**Calculated gap between filled and empty levels and defect formation energy for oxygen vacancies**

The table lists the gap between filled and empty levels and defect formation energy of 9 oxygen vacancies, calculated with PBEsol in VASP.

\begin{tabular}{lrrrr}
\hline
crystal & crystal structure & defect & gap between filled and empty levels (eV) & defect formation energy (eV) \\
\hline
ZrO2 & P4\_2/nmc & O vacancy, cell of 47 atoms & 1.1 & 0.61 \\
AgAuO & Cmme & O vacancy, cell of 23 atoms & 0.8 & 0.59 \\
LaYNb2O8 & C2 & O vacancy (site 1 of 4), cell of 23 atoms & 0.7 & 5.79 \\
ZrTiPb2O6 & Cm & O vacancy (next to 2 Zr), cell of 29 atoms & 0.7 & 5.22 \\
PbTiO3 & P4mm & O vacancy (next to 2 Ti), cell of 29 atoms & 0.2 & 4.94 \\
TaNbO5 & Pm & O vacancy (next to 1 Nb and 2 Ta), cell of 27 atoms & 0.1 & 5.85 \\
ZrTiO4 & P2/c & O vacancy (next to 1 Ti and 2 Zr), cell of 35 atoms & 0.0 & 6.03 \\
Ca2Ti2MnO8 & C2/m & O vacancy (next to 2 Ti), cell of 25 atoms & 0.0 & 5.69 \\
Ba3Zr2O7 & I4/mmm & O vacancy (site 2 of 3), cell of 23 atoms & 0.0 & 6.42 \\
\hline
\end{tabular}

Crystals with a higher defect formation energy mostly have a smaller gap between filled and empty levels. The tendency does not hold for the O vacancy in TaNbO5 and the O vacancy in Ca2Ti2MnO8. Although the defect formation energy of the O vacancy in TaNbO5 is higher (5.85 eV against 5.69 eV), its gap between filled and empty levels is larger (0.1 eV against 0.0 eV). The O vacancy in LaYNb2O8 and the O vacancy in TaNbO5 have nearly the same defect formation energy (5.79 eV and 5.85 eV) but clearly different gaps between filled and empty levels (0.7 eV and 0.1 eV). The energies listed are for neutral defects, taking the pure elements as the source and sink of atoms.